# How crystals of space group P4/mmm compare in volume per atom and elastic constant C11

For 9 crystals of space group P4/mmm, we calculated the volume per atom and elastic constant C11. The calculations used PBEsol and were carried out in VASP.

| crystal | volume per atom (Å³) | C11 (GPa) |
|---|---|---|
| GaInN2 | 11.19 | 366.98 |
| Ti4CN3 | 9.45 | 554.09 |
| NbVC2 | 10.01 | 595.67 |
| Ga3Co | 14.44 | 175.33 |
| CdPdO2 | 12.23 | 316.81 |
| ScTlTe2 | 26.35 | 56.42 |
| InCuAg2 | 16.44 | 129.43 |
| Al2SbP | 19.79 | 108.33 |
| SrCaPI | 29.99 | 61.92 |

NbVC2 has the highest elastic constant C11 in the table. The lowest belongs to ScTlTe2. There is a clear tendency here. The volume per atom is usually smaller when the elastic constant C11 is higher. NbVC2 and Ti4CN3 go against this tendency. NbVC2 has the higher elastic constant C11, 595.67 GPa against 554.09 GPa. Yet its volume per atom is larger, 10.01 Å³ against 9.45 Å³.